This table holds calculated mean nearest-neighbour distance and formation energy for 8 crystals that contain iridium. The method was MACE-MPA-0, run in MACE 0.3.16.

| crystal | structure | mean nearest-neighbour distance (Å) | formation energy (eV/atom) |
|---|---|---|---|
| Pd2RhIr | C2/m | 2.740 | 0.10 |
| Co2Ir | CdI2 type | 2.507 | 0.08 |
| NiIrRu2Ge2 | P-4m2 | 2.451 | −0.11 |
| Ir6Si2Ge | P-62m | 2.409 | −0.20 |
| Fe3Ir3AsP2 | Pm | 2.307 | −0.24 |
| CdHgIr2O6 | Amm2 | 2.095 | −0.77 |
| LiInIr4O8 | F-43m | 2.088 | −0.92 |
| IrO2 | P4_2/mnm | 1.982 | −0.94 |

The formation energy and the mean nearest-neighbour distance put the crystals in one and the same order. No crystal is out of place. Pd2RhIr has the largest mean nearest-neighbour distance in the table, at 2.740 Å. IrO2 has the smallest, at 1.982 Å.